**Crystals of the CsCl type: calculated density of states near the Fermi level and Fermi velocity**

Calculated values of the density of states near the Fermi level and Fermi velocity are presented for 9 crystals of the CsCl type. The calculations were carried out with GPAW 26.7.0 at the rSCAN level. Prior to these calculations, all structures were relaxed using r2SCAN. The column for mean atomic mass is taken from the formula and is not a result of the calculations.

```
crystal  DOS within 0.2 eV of the Fermi level (states/eV per atom)  mean Fermi velocity (×10⁵ m/s)  mean atomic mass (u)
SnSb                                                          0.56                          13.221                   120
LiIn                                                          0.28                          12.949                    61
InS                                                           0.24                          11.210                    73
AlCu                                                          0.29                           9.085                    45
AlNi                                                          0.40                           7.650                    43
MnAl                                                          0.52                           5.550                    41
NbPt                                                          1.46                           4.521                   144
YHg                                                           0.84                           4.379                   145
CdO                                                           0.26                           1.500                    64
```

Of the crystals considered, SnSb has the highest Fermi velocity, at 13.221 ×10⁵ m/s, whereas CdO has the lowest, at 1.500 ×10⁵ m/s. The Fermi velocity and the density of states near the Fermi level do not appear to be related in any systematic way here.